Calculated surface energy and mean nearest-neighbour distance of films that contain silicon

The table covers 14 films that contain silicon. Each row gives surface energy and mean nearest-neighbour distance as calculated with rigid-ion Morse, using LAMMPS 22 Jul 2025.

```
crystal,crystal structure,film,surface energy (J/m²),mean nearest-neighbour distance (Å)
Mg2SiO4(010),Pbam,13.2 Å,1.73,1.847
TiSiO4(010),Cmmm,12.5 Å,1.69,1.799
MgSiO3(001),Pnma,9.7 Å,1.93,1.796
CaLi2SiO4(100),I-42m,7.5 Å,1.26,1.782
Sc2TiSiO7(010),Cm,8.7 Å,1.52,1.752
SiGeO4(010),Cmmm,6.1 Å,1.68,1.744
Al4SiO8(001),C2/m,14.8 Å,2.60,1.726
Zn2SiO4(110),I-42d,12.4 Å,1.41,1.699
SnSiO4(100),P-42_1m,6.7 Å,1.56,1.699
Sc2Si2O7(110),C2/m,15.2 Å,1.17,1.692
Li2SiO3(110),Cmc2_1,13.7 Å,1.83,1.685
ZrSiO4(110),F-43m,8.8 Å,1.49,1.665
Al2Si2O7(001),C2/c,4.4 Å,2.35,1.593
SiO2(0001),P3_221,7.4 Å,2.56,1.537
```

The surface energy tells you little about the mean nearest-neighbour distance here. The two show no clear link in this table.